### Computed maximum zone-centre phonon frequency without LO shift, Poisson's ratio and Young's modulus for a set of crystals that contain arsenic

For each of 9 crystals that contain arsenic, we calculated the maximum zone-centre phonon frequency without LO shift, Poisson's ratio and Young's modulus with PBEsol, using GPAW, and the results are collected in the table below.

```json
[
  {"crystal": "KSn2AsBr2", "structure": "P-6m2", "max. phonon at Γ, no LO shift (cm⁻¹)": 161.65, "Poisson's ratio": 0.3177, "Young's modulus (GPa)": 34},
  {"crystal": "In5SbAs4", "structure": "Imm2", "max. phonon at Γ, no LO shift (cm⁻¹)": 219.85, "Poisson's ratio": 0.2943, "Young's modulus (GPa)": 66},
  {"crystal": "Ga2CdPbAs4", "structure": "I-42m", "max. phonon at Γ, no LO shift (cm⁻¹)": 240.28, "Poisson's ratio": 0.2956, "Young's modulus (GPa)": 72},
  {"crystal": "AlGa2Sb2As", "structure": "P3m1", "max. phonon at Γ, no LO shift (cm⁻¹)": 351.90, "Poisson's ratio": 0.2706, "Young's modulus (GPa)": 79},
  {"crystal": "Al2SbAs", "structure": "Pmn2_1", "max. phonon at Γ, no LO shift (cm⁻¹)": 360.03, "Poisson's ratio": 0.2707, "Young's modulus (GPa)": 85},
  {"crystal": "AlIn2AsP2", "structure": "I-4m2", "max. phonon at Γ, no LO shift (cm⁻¹)": 396.55, "Poisson's ratio": 0.2927, "Young's modulus (GPa)": 87},
  {"crystal": "Al3GaSbAs3", "structure": "Pmm2", "max. phonon at Γ, no LO shift (cm⁻¹)": 369.68, "Poisson's ratio": 0.2698, "Young's modulus (GPa)": 93},
  {"crystal": "Al3BSb2As2", "structure": "Amm2", "max. phonon at Γ, no LO shift (cm⁻¹)": 498.23, "Poisson's ratio": 0.2615, "Young's modulus (GPa)": 95},
  {"crystal": "B3SbAsP", "structure": "P3m1", "max. phonon at Γ, no LO shift (cm⁻¹)": 774.46, "Poisson's ratio": 0.1630, "Young's modulus (GPa)": 270}
]
```

Crystals with a higher maximum zone-centre phonon frequency without LO shift tend to have a higher Young's modulus as well, although the trend is not strict. One exception is worth pointing out: AlIn2AsP2 has a higher maximum zone-centre phonon frequency without LO shift than Al3GaSbAs3 (396.55 cm⁻¹ against 369.68 cm⁻¹), but its Young's modulus is lower, 87 GPa compared with 93 GPa. The mean maximum zone-centre phonon frequency without LO shift is 429.02 cm⁻¹ for the 6 crystals that contain antimony and 266.16 cm⁻¹ for all other crystals in the table. B3SbAsP stands out with the highest maximum zone-centre phonon frequency without LO shift in the table (774.46 cm⁻¹), while the lowest maximum zone-centre phonon frequency without LO shift belongs to KSn2AsBr2 (161.65 cm⁻¹).